**Calculated mean nearest-neighbour distance and maximum zone-centre phonon frequency without LO shift for crystals that contain indium**

The table contains 6 crystals that contain indium together with their mean nearest-neighbour distance and maximum zone-centre phonon frequency without LO shift, which were calculated with PET-MAD-S 1.6 in UPET 0.3.1.

<table>
<tr><th>crystal</th><th>structure</th><th>mean nearest-neighbour distance (Å)</th><th>max. phonon at Γ, no LO shift (cm⁻¹)</th></tr>
<tr><td>InTlBi2</td><td>P4/mmm</td><td>3.27</td><td>81.0</td></tr>
<tr><td>LuInCu2</td><td>Heusler</td><td>2.81</td><td>164.0</td></tr>
<tr><td>InAg2Au</td><td>P-3m1</td><td>2.89</td><td>165.1</td></tr>
<tr><td>ZrIn2F6</td><td>C2/m</td><td>2.13</td><td>590.3</td></tr>
<tr><td>GaInN2</td><td>P3m1</td><td>2.00</td><td>659.9</td></tr>
<tr><td>InSi2SbO8</td><td>I-4m2</td><td>1.71</td><td>1022.5</td></tr>
</table>

- InSi2SbO8 had the highest maximum zone-centre phonon frequency without LO shift of all the crystals, 1022.5 cm⁻¹, whereas the maximum zone-centre phonon frequency without LO shift of InTlBi2 was the lowest, 81.0 cm⁻¹.
- When the crystals were compared, those with a higher maximum zone-centre phonon frequency without LO shift mostly had a smaller mean nearest-neighbour distance.
- InAg2Au and LuInCu2 went against this. With 165.1 cm⁻¹, InAg2Au had a higher maximum zone-centre phonon frequency without LO shift than LuInCu2, which had 164.0 cm⁻¹. Even so, the mean nearest-neighbour distance of InAg2Au, 2.89 Å, was larger than that of LuInCu2, 2.81 Å.